Listed here are the formation energy and lattice parameter a of 13 crystals of space group P3m1 that contain carbon, as obtained from PBE calculations run in VASP 6.6.1. The mean atomic mass in the table is not a result of the calculations. It follows directly from the formula.

| crystal | mean atomic mass (u) | formation energy (eV/atom) | a (Å) |
|---|---|---|---|
| TaNb4CN4 | 62 | -1.00 | 2.977 |
| Si4PbC5 | 38 | 0.25 | 3.214 |
| TaGeC2 | 69 | 0.21 | 3.314 |
| Si5Ge3SnC3 | 43 | 0.39 | 3.584 |
| Ti2Si3C5 | 24 | -0.18 | 3.181 |
| NbV2BC2 | 38 | -0.47 | 3.061 |
| TiSi4SnC4 | 33 | 0.23 | 3.171 |
| TaSi7C8 | 30 | -0.17 | 3.122 |
| CrMoC | 53 | -0.08 | 2.955 |
| TaWSi2C4 | 59 | 0.11 | 3.177 |
| HfNb3Si2C6 | 49 | -0.04 | 3.313 |
| Ti3V3Al2C4 | 33 | -0.71 | 2.997 |
| TiTa2WC2N2 | 81 | -0.59 | 2.983 |

On the whole, a larger lattice parameter a goes together with a higher formation energy in this table. The tendency does not hold for NbV2BC2 and CrMoC. With 3.061 Å against 2.955 Å, NbV2BC2 has the larger lattice parameter a, but with -0.47 eV/atom against -0.08 eV/atom, its formation energy is lower. The 7 crystals that contain silicon have a mean lattice parameter a of 3.252 Å. For the others, the mean is 3.048 Å.